**The band gap and mean nearest-neighbour distance of single layers that contain oxygen**

Using Quantum ESPRESSO with PBE, the band gap and mean nearest-neighbour distance were calculated for 15 single layers that contain oxygen, and the table below gives the values.

| crystal | band gap (eV) | mean nearest-neighbour distance (Å) |
|---|---|---|
| Pb2SO | 1.3 | 2.628 |
| Pb4SO3 | 1.5 | 2.405 |
| Ba3SnO4 | 0.8 | 2.369 |
| Sr3SnO4 | 0.7 | 2.317 |
| Sn3PbO4 | 2.5 | 2.227 |
| BaSn3O4 | 1.8 | 2.218 |
| SnPb3O4 | 2.4 | 2.210 |
| CaSn3O4 | 1.9 | 2.191 |
| VCrBr2O2 | 0.0 | 2.153 |
| VCr3Br4O4 | 0.0 | 2.150 |
| ZrHfSeS3O2 | 1.2 | 2.118 |
| CuSnO2 | 0.0 | 2.028 |
| ZrHfSeS2O3 | 1.1 | 2.022 |
| MgO | 2.9 | 2.001 |
| Cu2SO4 | 2.1 | 1.604 |

At one end of the range lies Pb2SO, with a mean nearest-neighbour distance of 2.628 Å. At the other lies Cu2SO4, with 1.604 Å. As far as this table shows, the band gap cannot be told from the mean nearest-neighbour distance. VCr3Br4O4 and ZrHfSeS3O2 have nearly the same mean nearest-neighbour distance, 2.150 Å and 2.118 Å, but clearly different band gap, 0.0 eV and 1.2 eV.